### Crystals of space group R-3m that contain nitrogen: elastic constant C13 and formation energy

Calculated elastic constant C13 and formation energy are given for 16 crystals of space group R-3m that contain nitrogen. The calculations used PET-MAD-S 1.6 and were run in UPET 0.3.1.

```
crystal,C13 (GPa),formation energy (eV/atom)
Sr2NF,25,-2.1084
Y2ScInN4,83,-1.5299
Sc2Nb2CN3,126,-1.3383
HfV3N4,209,-1.3379
HfNb3N4,217,-1.3372
YScGa2N4,90,-1.0679
HfNb4C2N3,193,-1.0599
Nb3N2,206,-1.0092
Zr2Nb2C3N,152,-1.0017
Li4BrN,13,-0.9373
Zr2V2C3N,139,-0.8694
InAlN2,92,-0.5677
ZnCN2,85,-0.1671
GaInN2,100,-0.0154
Pb2IN,35,0.0305
Ge3Sn3N8,86,0.0440
```

Within this set, the elastic constant C13 does not follow the formation energy in any evident way. Ge3Sn3N8 has the highest formation energy in this set (0.0440 eV/atom). The lowest value is that of Sr2NF (-2.1084 eV/atom). Sc2Nb2CN3 and HfV3N4 have nearly the same formation energy (-1.3383 eV/atom and -1.3379 eV/atom) but clearly different elastic constants C13 (126 GPa and 209 GPa).